We ran PBEsol calculations in the unnamed plane-wave code for 11 crystals that contain zinc. The table shows the resulting volume per atom and basal-plane lattice thermal conductivity at 300 K. The mean atomic mass does not come from the calculations. You can get it from the formula alone.

```
crystal,structure,volume per atom (Å³),basal-plane lattice thermal conductivity at 300 K (W/(m K)),mean atomic mass (u)
HgZnTe2,P-4m2,31.03,2.64,130.3
ZnCd5Se6,P3m1,27.14,4.75,91.8
Zn2CdSe3,P3m1,24.20,5.82,80.0
Zn3CdSe4,P-4m2,23.69,8.18,78.1
MgZn3Se2S2,P3m1,21.60,13.11,55.3
ZnCu2GeSe4,I-4,21.39,7.37,72.6
Zn3CdS4,P-4m2,20.48,14.82,54.6
ZnCdO2,P3m1,13.81,6.94,52.4
Zn3CdO4,P-4m2,12.72,18.05,46.6
Zn8SO7,P3m1,12.55,18.39,41.7
InGaZnO4,R3m,11.67,23.10,44.8
```

As a rule, a higher basal-plane lattice thermal conductivity at 300 K comes with a lower mean atomic mass. There may be exceptions. Compare Zn3CdSe4 (basal-plane lattice thermal conductivity at 300 K 8.18 W/(m K), mean atomic mass 78.1 u) with ZnCdO2 (basal-plane lattice thermal conductivity at 300 K 6.94 W/(m K), mean atomic mass 52.4 u). Zn3CdSe4 has the higher basal-plane lattice thermal conductivity at 300 K, yet the higher mean atomic mass. HgZnTe2 has the lowest basal-plane lattice thermal conductivity at 300 K of all entries. InGaZnO4 has the highest basal-plane lattice thermal conductivity at 300 K. Group the crystals by whether they contain oxygen. The 4 that do have a mean basal-plane lattice thermal conductivity at 300 K of 16.62 W/(m K). Those that do not have a mean of 8.10 W/(m K).